This entry gives the calculated degree of spin polarisation near the Fermi level, net spin moment per atom and density of states near the Fermi level for 7 crystals that contain titanium, obtained with WC in FLEUR MaX-R8.1. The geometries rest on a prior relaxation with r2SCAN, a different method from the one used for the values. The calculations do not produce the mean atomic mass. The formula alone determines it.

| crystal | structure | degree of spin polarisation (%) | net moment per atom (μB) | mean atomic mass (u) | DOS within 0.2 eV of the Fermi level (states/eV per atom) |
|---|---|---|---|---|---|
| TiCo | CsCl type | 25.0 | 0.39 | 53.40 | 1.1 |
| TiHg | P4/nmm | 19.6 | 0.15 | 124.23 | 1.0 |
| TiCu7 | Fm-3m | 53.1 | 0.09 | 61.59 | 0.7 |
| TiN | WC type | 32.0 | 0.23 | 30.94 | 0.7 |
| Ti2Cu5AgW2 | P4mm | 1.7 | 0.04 | 88.90 | 0.5 |
| Ti2Cu5AgMo2 | P4mm | 1.4 | 0.05 | 71.32 | 0.5 |
| La2TiCoO6 | Fm-3m | 98.2 | 0.10 | 48.06 | 0.2 |

At 98.2 %, the degree of spin polarisation near the Fermi level of La2TiCoO6 is the highest in the table. The lowest degree of spin polarisation near the Fermi level belongs to Ti2Cu5AgMo2, with 1.4 %. In most pairs of crystals, the one with the higher mean atomic mass has the lower degree of spin polarisation near the Fermi level. TiHg runs against this trend. Its mean atomic mass is higher than that of Ti2Cu5AgMo2 (124.23 u against 71.32 u), yet its degree of spin polarisation near the Fermi level is higher (19.6 % against 1.4 %). Calculations of this kind do not show whether all of these crystals can be made. Some of them exist only on paper.